Calculated maximum atomic spin moment, work function and density of states near the Fermi level for a set of films that contain iron

The following table summarizes calculated maximum atomic spin moment, work function and density of states near the Fermi level for 12 films that contain iron. The calculations employed r2SCAN as implemented in the unnamed code. The geometries used here were obtained from an earlier relaxation with PBE.

```
crystal,crystal structure,film,max. spin moment of an atom (μB),work function (eV),DOS within 0.2 eV of the Fermi level (states/eV per atom)
FeCo3B2(110),Fmm2,7.3 Å,2.905,4.483,0.53
Fe3CoB2(110),Fmm2,3.6 Å,2.790,4.149,0.60
Fe3Co2(0001),–,"8 Å, Co at the surface",2.893,4.433,0.63
GaFe3(111),Cu3Au type,6.3 Å,2.859,4.759,0.72
FeCo2Pt(110),–,"8 Å, Pt at the surface",3.046,5.283,0.70
Fe3C(100),–,"8 Å, Fe at the surface",2.894,4.007,0.60
Fe2Ni(001),I4/mmm,11.1 Å,3.057,4.692,0.76
FeSb2(001),–,"8 Å, Fe at the surface",2.783,4.391,0.46
Fe3Co(010),Cmmm,6.0 Å,2.995,4.878,0.69
Fe2NiRu(110),P4/mmm,8.4 Å,3.275,4.784,0.69
Fe4Co(110),I4/m,13.5 Å,3.167,3.977,0.46
Fe3Si(110),Fm-3m,7.9 Å,2.834,4.719,0.69
```

Crystals with a larger work function tend to have a higher density of states near the Fermi level. One departure from the trend concerns Fe3Co(010) and Fe2Ni(001): the work function of Fe3Co(010) is larger (4.878 eV versus 4.692 eV), yet its density of states near the Fermi level (0.69 states/eV per atom) is lower than that of Fe2Ni(001) (0.76 states/eV per atom).